Worked example: net spin moment per atom and mean nearest-neighbour distance of films that contain iron

Below you will find 13 films that contain iron, together with their net spin moment per atom and mean nearest-neighbour distance. These numbers were calculated using VASP and PBE.

```
crystal	crystal structure	film	net moment per atom (μB)	mean nearest-neighbour distance (Å)
Fe5Ni(010)	Cmmm	18.1 Å	2.292	2.45
Fe3Co2Pt(110)	P4/mmm	3.9 Å	2.138	2.42
Fe3Pd(010)	Cmmm	8.4 Å	2.135	2.50
Fe2Ru(001)	Fmmm	6.2 Å	2.080	2.54
AlFeCo2(110)	P4/mmm	4.0 Å	1.258	2.39
FeSe(10-10)	wurtzite	10.1 Å	1.237	2.35
Fe2TeSe(11-20)	P-6m2	6.0 Å	1.109	2.34
FeRh2Sb(100)	I4/mmm	6.1 Å	0.882	2.65
FeMo2(001)	Fmmm	19.3 Å	0.727	2.59
Al2Fe5B3(001)	–	7 Å, Al at the surface	0.652	2.04
Al2FeNi3(110)	–	12 Å, Fe at the surface	0.605	2.47
FeNiB2(010)	Amm2	4.4 Å	0.433	1.93
Fe2Sb3As(010)	–	13 Å, As at the surface	0.319	2.47
```

Of the crystals in the table, FeRh2Sb(100) has the largest mean nearest-neighbour distance, at 2.65 Å, and FeNiB2(010) has the smallest, at 1.93 Å. Sorting the table by net spin moment per atom does not put the mean nearest-neighbour distance into any recognisable order.